### Calculated band gaps of crystals that contain zinc

The table lists the band gaps of 11 crystals that contain zinc, calculated with WC in PySCF. Prior to the calculations, each structure was relaxed using PBEsol. Mean atomic mass is determined by the formula and was not calculated.

| crystal | structure | band gap (eV) | mean atomic mass (u) |
|---|---|---|---|
| ZnPbSeS | P4/mmm | 0.000 | 96 |
| GdZn | CsCl type | 0.000 | 111 |
| GdZn2 | cubic Laves | 0.000 | 96 |
| ZnS | wurtzite | 2.087 | 49 |
| LaZn2 | cubic Laves | 0.000 | 90 |
| ZnCdTe2 | P-4m2 | 0.766 | 108 |
| ZnCd3Se3S | Amm2 | 0.419 | 84 |
| Zn2TeSe | P3m1 | 0.398 | 84 |
| Zn2CdSe3 | P3m1 | 0.667 | 80 |
| ZnSiCS | P3m1 | 1.232 | 34 |
| ZnCd3Te3S | Amm2 | 0.000 | 102 |

A higher mean atomic mass generally goes with a smaller band gap. ZnCdTe2 and LaZn2 depart from this. ZnCdTe2 has the higher mean atomic mass (108 u against 90 u), yet its band gap is larger (0.766 eV against 0.000 eV).